Crystals of two elements compared by density and volume per atom

For 14 crystals of two elements we calculated the density and volume per atom with RPBE+D4, running the unnamed code, and the results are summarised below.

| crystal | density (g/cm³) | volume per atom (Å³) |
|---|---|---|
| HfO2 (P4_2/nmc) | 10.3 | 11.29 |
| CO2 (I-42d) | 3.2 | 7.71 |
| HgTe (zinc blende) | 7.8 | 35.01 |
| MnS (zinc blende) | 4.9 | 14.60 |
| BaO (rock salt) | 5.9 | 21.65 |
| MnSe (rock salt) | 6.0 | 18.41 |
| Ta2N (CdI2 type) | 15.5 | 13.40 |
| NbC (rock salt) | 7.9 | 11.01 |
| InAs (wurtzite) | 5.5 | 28.43 |
| CoO (R-3m) | 6.6 | 9.47 |
| ZrN (rock salt) | 7.4 | 11.85 |
| BAs (zinc blende) | 5.4 | 13.15 |
| InPd (CsCl type) | 10.5 | 17.46 |
| SiC (zinc blende) | 3.3 | 10.18 |

We see no obvious link between density and volume per atom in this set. Density in g/cm³ is 1.6605 times the mean atomic mass in u divided by the volume per atom in Å³. For InAs and BAs the density is almost equal (5.5 g/cm³, 5.4 g/cm³), whereas the volume per atom is 28.43 Å³ for one and 13.15 Å³ for the other.